VASP was used with PBEsol for all entries. The table holds lattice parameter c, basal-plane product of resistivity and mean free path and c-axis Drude plasma energy. It covers 6 crystals of space group I4mm that contain iridium.

```
crystal	c (Å)	basal-plane product of resistivity and mean free path (×10⁻¹⁶ Ω m²)	c-axis Drude plasma energy (eV)
LaIrGe3	10.051	24.19	4.0
ScIrSi3	9.780	19.11	3.6
LaIrSi3	9.817	18.90	3.9
CaIrSi3	9.849	17.25	4.8
TiAlIr	10.267	15.26	3.8
NaIrSi3	10.351	10.38	4.0
```

LaIrGe3 has the largest basal-plane product of resistivity and mean free path in the table, at 24.19 ×10⁻¹⁶ Ω m². NaIrSi3 has the smallest, at 10.38 ×10⁻¹⁶ Ω m². The lattice parameter c and the basal-plane product of resistivity and mean free path tend to move in opposite directions. A larger lattice parameter c usually comes with a smaller basal-plane product of resistivity and mean free path. LaIrGe3 and LaIrSi3 break this trend. LaIrGe3 has the larger lattice parameter c of the two, 10.051 Å against 9.817 Å. Yet its basal-plane product of resistivity and mean free path is larger: 24.19 ×10⁻¹⁶ Ω m² against 18.90 ×10⁻¹⁶ Ω m².